# Crystals of three elements: calculated minimum direct gaps

For 8 crystals of three elements we collect here the minimum direct gaps, obtained from calculations with HSE06 in VASP. The geometries used here come from an earlier relaxation with PBE. It should be kept in mind that the mean atomic mass follows from the formula alone and is not a computed result.

```
crystal	structure	mean atomic mass (u)	minimum direct gap (eV)
LaLuO3	P3m1	72.4	6.000
HfNiSi	half-Heusler	88.4	1.604
AlInAs2	P3m1	72.9	1.150
PbZrO3	I4/mcm	69.3	3.347
K4ZnP2	R-3m	40.5	1.652
VAgO3	Fd-3m	41.4	2.240
Zr3HfO8	Immm	48.3	5.229
Ga2BAs3	Imm2	62.5	1.379
```

- In this table, the minimum direct gap and the mean atomic mass show no clear relation to each other.
- The minimum direct gap spans a range from 1.150 eV for AlInAs2 to 6.000 eV for LaLuO3.
- For the 4 crystals that contain oxygen, the minimum direct gap averages 4.204 eV. The other crystals in the table average 1.446 eV.